Crystals of space group Imm2: band gaps

For 8 crystals of space group Imm2, the band gaps were calculated with PW91, using Quantum ESPRESSO 7.5. The results are given in the following table. The structures used were those relaxed previously with r2SCAN, a separate method. The column for mean atomic mass is obtained from the formula of each crystal and not from the calculations.

```
crystal,mean atomic mass (u),band gap (eV)
YScAlN3,33.8,0.579
ScAlInN3,38.1,1.914
YScGaN3,40.9,0.944
YAlInN3,45.5,1.335
YScInN3,48.5,1.206
Si2Ge3Sn,65.5,0.285
AlWMo2,100.7,0.000
AlW2Mo,122.7,0.000
```

Along YScAlN3 0.579 eV, YScGaN3 0.944 eV, YScInN3 1.206 eV, where a single element moves down its group, the band gap increases from each member to the next. In general, the mean atomic mass is lower where the band gap is larger.

YAlInN3 and YScAlN3 do not follow the tendency. The band gap is 1.335 eV for YAlInN3 and 0.579 eV for YScAlN3, so larger for YAlInN3, while the mean atomic mass of YAlInN3 (45.5 u) is higher than that of YScAlN3 (33.8 u). For the 3 entries that contain indium, the mean band gap comes to 1.485 eV. The rest of the table averages 0.362 eV.

As a rule, PW91 gives band gaps below the measured ones. Not all of these crystals are known to be obtainable. Such calculations cannot decide this, and some exist only in calculation.